## Crystals that contain magnesium, minimum direct gaps

For 13 crystals that contain magnesium, the table gives the minimum direct gaps as calculated with PBE in FLEUR. The mean atomic mass is not a calculated result. It follows from the formula.

| crystal | minimum direct gap (eV) | mean atomic mass (u) |
|---|---|---|
| BaMgTeSe (R3m) | 1.736 | 92.05 |
| MgCl2 (rutile) | 4.517 | 31.74 |
| MgCd2Te3 (P3m1) | 0.980 | 105.32 |
| MgZn5O6 (Cm) | 1.102 | 37.27 |
| Mg2SiSnO6 (R3) | 3.488 | 29.14 |
| MgF2 (Imma) | 6.500 | 20.77 |
| Mg5ZnO6 (C2/m) | 3.676 | 23.57 |
| MgZnO2 (Cm) | 1.907 | 30.42 |
| MgO (P6_3/mmc) | 3.292 | 20.15 |
| Mg2TeSe (P-6m2) | 1.278 | 63.80 |
| Mg3ZnO4 (P-43m) | 2.664 | 25.29 |
| MgF2 (rutile) | 6.874 | 20.77 |
| Mg3Sc2N4 (C2/c) | 1.807 | 24.32 |

The minimum direct gap ranges from 0.980 eV for MgCd2Te3 to 6.874 eV for MgF2 (rutile). In most cases, a crystal whose minimum direct gap is larger has a lower mean atomic mass. An exception: MgCl2, with a larger minimum direct gap than Mg3Sc2N4 (4.517 eV against 1.807 eV), has a mean atomic mass of 31.74 u, which is higher than the 24.32 u of Mg3Sc2N4. BaMgTeSe and MgZn5O6 deviate too: the larger minimum direct gap belongs to BaMgTeSe (1.736 eV, against 1.102 eV for MgZn5O6), but so does the higher mean atomic mass (92.05 u, against 37.27 u). Averaged over the 3 crystals that contain tellurium, the minimum direct gap is 1.331 eV. Averaged over the others, it is 3.583 eV.